Each row below is one of 10 films with (100) faces, with its mean nearest-neighbour distance and work function as calculated by the unnamed code using PBE.

```
crystal,crystal structure,film,mean nearest-neighbour distance (Å),work function (eV)
Ru2SbP(100),Pmn2_1,4.7 Å,2.385,4.595
CoNi2Si6(100),Immm,3.8 Å,2.305,4.629
ZrTi3B2C2(100),–,"9 Å, Zr at the surface",2.019,3.099
Ti2N(100),rutile,9.9 Å,2.053,3.294
MgZnO2(100),Cmmm,11.8 Å,1.935,5.906
CoPd(100),C2/m,4.4 Å,2.476,4.942
AuPdSn8(100),C222,9.9 Å,2.771,4.228
IrO2(100),P4_2/mnm,6.8 Å,1.963,6.223
ZrTi2O(100),Cmmm,11.7 Å,2.143,3.852
Hf3NbCdPt(100),–,"12 Å, Nb at the surface",2.777,4.062
```

Of all entries, MgZnO2(100) has the smallest mean nearest-neighbour distance and Hf3NbCdPt(100) the largest, at 1.935 Å and 2.777 Å respectively. The work function does not follow the mean nearest-neighbour distance in any obvious pattern within this set.